Listed: density, formation energy and volume per atom of 12 crystals of space group P-6m2, computed with PBEsol in VASP. Mean atomic masses are taken from the formulas, not from the calculations.

\begin{tabular}{lrrrr}
\hline
crystal & density (g/cm³) & mean atomic mass (u) & formation energy (eV/atom) & volume per atom (Å³) \\
\hline
Ta2Nb3P5 & 8.5 & 80 & -1.062 & 15.5 \\
K2Hg2SbP & 5.7 & 105 & -0.294 & 30.8 \\
HfTa5N6 & 15.3 & 97 & -1.380 & 10.6 \\
PtRu7 & 13.8 & 113 & 0.004 & 13.5 \\
Ti3TaNb2C6 & 7.1 & 49 & -0.101 & 11.4 \\
TaNbCo6 & 11.3 & 78 & -0.248 & 11.5 \\
Cu6PtIr & 13.0 & 96 & 0.028 & 12.3 \\
Ta2W3C5 & 15.1 & 97 & -0.244 & 10.7 \\
WBC & 12.8 & 69 & 0.581 & 9.0 \\
TaMo2N3 & 11.4 & 69 & -0.800 & 10.1 \\
LaYAl6 & 4.0 & 49 & -0.438 & 20.4 \\
Y5AlN6 & 4.9 & 46 & -1.565 & 15.8 \\
\hline
\end{tabular}

A higher density mostly goes with a smaller volume per atom here. Compare PtRu7 (density 13.8 g/cm³, volume per atom 13.5 Å³) with Ti3TaNb2C6 (density 7.1 g/cm³, volume per atom 11.4 Å³). PtRu7 has the higher density, yet the larger volume per atom. Although more volume per atom is taken up in PtRu7 than in Ti3TaNb2C6, PtRu7 is the denser. The reason is the mean atomic mass: 113 u against 49 u. Density being mass over volume per atom, the heavier atoms outweigh the extra volume. One more exception concerns Ta2W3C5 and WBC. The density is higher for Ta2W3C5 (15.1 g/cm³) than for WBC (12.8 g/cm³), while the volume per atom of Ta2W3C5 (10.7 Å³) is larger than that of WBC (9.0 Å³). The higher density of Ta2W3C5 despite its larger volume per atom is due to the mean atomic mass, 97 u against 69 u for WBC. Since density is mean atomic mass over volume per atom, the heavier atoms account for the difference.